Table of maximum shift of a host atom and outward shift of the neighbours for iodine vacancies

The maximum shift of a host atom and outward shift of the neighbours shown here for 13 iodine vacancies are calculated values. UPET 0.3.1 was used, with PET-OMat-S as the method.

| crystal | crystal structure | defect | max. shift of a host atom (Å) | mean outward shift of neighbours (Å) |
|---|---|---|---|---|
| Y3C2I | P-3m1 | I vacancy, cell of 23 atoms | 0.011 | 0.004 |
| Li4I2O | – | I vacancy, sheet, cell of 27 atoms | 0.051 | 0.010 |
| Ca2IN | R-3m | I vacancy, cell of 27 atoms | 0.086 | 0.042 |
| Cs2PtI6 | Fm-3m | I vacancy, cell of 35 atoms | 0.173 | 0.085 |
| TlI | I4/mmm | I vacancy, +1% biaxial strain in the (001) plane, cell of 31 atoms | 0.190 | 0.187 |
| SrLi4Se2I2 | P4/mmm | I vacancy (4-fold site), cell of 35 atoms | 0.283 | 0.075 |
| Cs3La3Si2I4 | Cc | I vacancy (site 2 of 4), cell of 23 atoms | 0.371 | 0.046 |
| TlPbI3 | Cmcm | I vacancy (site 2 of 2), cell of 29 atoms | 0.430 | 0.365 |
| Hg2AsI | R3m | I vacancy, cell of 27 atoms | 0.457 | 0.433 |
| LiI | wurtzite | I vacancy, −1.2% biaxial strain in the (0001) plane, cell of 35 atoms | 0.462 | 0.425 |
| CsGeI3 | R3m | I vacancy, cell of 44 atoms | 0.491 | 0.246 |
| Mg2AsI | P3m1 | I vacancy, −0.75% biaxial strain in the (0001) plane, cell of 35 atoms | 0.587 | -0.455 |
| Zn2PI | – | I vacancy, sheet, cell of 35 atoms | 0.766 | -0.614 |

The maximum shift of a host atom of the I vacancy in Zn2PI, 0.766 Å, is the largest value in the table. At the other end, 0.011 Å is obtained for the I vacancy in Y3C2I. When the outward shift of the neighbours and the maximum shift of a host atom are compared across the table, no consistent relation is found.